Refractive indices at 589 nm with excitons of crystals that contain aluminium

The table covers 8 crystals that contain aluminium. Its columns give the refractive indices at 589 nm with excitons, computed with HSE06+BSE in VASP. The calculations used structures already relaxed with a different method, HSE06. Bear in mind that the mean atomic mass is not a computed value. The formula fixes it.

\begin{tabular}{lrrr}
\hline
crystal & structure & refractive index at 589 nm, with excitons & mean atomic mass (u) \\
\hline
Lu2ScAlO6 & C2/m & 2.08 & 52 \\
AlN & wurtzite & 2.23 & 20 \\
LaLu3Al4O12 & Im-3m & 2.16 & 48 \\
Sc3AlN4 & P-43m & 2.57 & 27 \\
NbAlPb2O6 & Fm-3m & 2.66 & 63 \\
LuAlO3 & cubic perovskite & 2.17 & 50 \\
Sr2TaAlO6 & P4/mmm & 2.10 & 48 \\
AlCuS2 & I-42d & 2.56 & 39 \\
\hline
\end{tabular}

These crystals show no clear relation between refractive index at 589 nm with excitons and mean atomic mass.